# Computed mean nearest-neighbour distance and net spin moment per atom across crystals that contain manganese

The mean nearest-neighbour distance and net spin moment per atom of 17 crystals that contain manganese follow, all computed in GPAW 26.7.0 with LDA.

```json
[
  {"crystal": "MnFe (CsCl type)", "mean nearest-neighbour distance (Å)": 2.3750, "net moment per atom (μB)": 1.43},
  {"crystal": "MnPtSb (half-Heusler)", "mean nearest-neighbour distance (Å)": 2.6329, "net moment per atom (μB)": 1.33},
  {"crystal": "MnNiSb (half-Heusler)", "mean nearest-neighbour distance (Å)": 2.4874, "net moment per atom (μB)": 1.32},
  {"crystal": "MnFeCo3Pd3 (Pmmm)", "mean nearest-neighbour distance (Å)": 2.5146, "net moment per atom (μB)": 1.27},
  {"crystal": "MnFeNi4Pt2 (Pmmm)", "mean nearest-neighbour distance (Å)": 2.5286, "net moment per atom (μB)": 1.13},
  {"crystal": "MnPt3 (Cu3Au type)", "mean nearest-neighbour distance (Å)": 2.7141, "net moment per atom (μB)": 1.02},
  {"crystal": "Li2MnO2 (P-3m1)", "mean nearest-neighbour distance (Å)": 1.9848, "net moment per atom (μB)": 1.00},
  {"crystal": "MnCoSb (half-Heusler)", "mean nearest-neighbour distance (Å)": 2.4494, "net moment per atom (μB)": 1.00},
  {"crystal": "MnPdSi (P-62m)", "mean nearest-neighbour distance (Å)": 2.4178, "net moment per atom (μB)": 0.99},
  {"crystal": "V2Mn2O7 (C2/m)", "mean nearest-neighbour distance (Å)": 1.7810, "net moment per atom (μB)": 0.91},
  {"crystal": "MnAl (CsCl type)", "mean nearest-neighbour distance (Å)": 2.4989, "net moment per atom (μB)": 0.89},
  {"crystal": "Mn3GaC (Pm-3m)", "mean nearest-neighbour distance (Å)": 2.0185, "net moment per atom (μB)": 0.72},
  {"crystal": "MnFe3B2 (Fmm2)", "mean nearest-neighbour distance (Å)": 2.0798, "net moment per atom (μB)": 0.53},
  {"crystal": "V2MnInO8 (C2/m)", "mean nearest-neighbour distance (Å)": 1.7334, "net moment per atom (μB)": 0.33},
  {"crystal": "Sr2TiMnO6 (Fm-3m)", "mean nearest-neighbour distance (Å)": 2.0347, "net moment per atom (μB)": 0.30},
  {"crystal": "LaMn2BiSb (P3m1)", "mean nearest-neighbour distance (Å)": 2.6936, "net moment per atom (μB)": 0.04},
  {"crystal": "Ti2MnAl2FePd2 (P-4m2)", "mean nearest-neighbour distance (Å)": 2.5645, "net moment per atom (μB)": 0.03}
]
```

Sorted by net spin moment per atom, the crystals show no clear pattern in mean nearest-neighbour distance.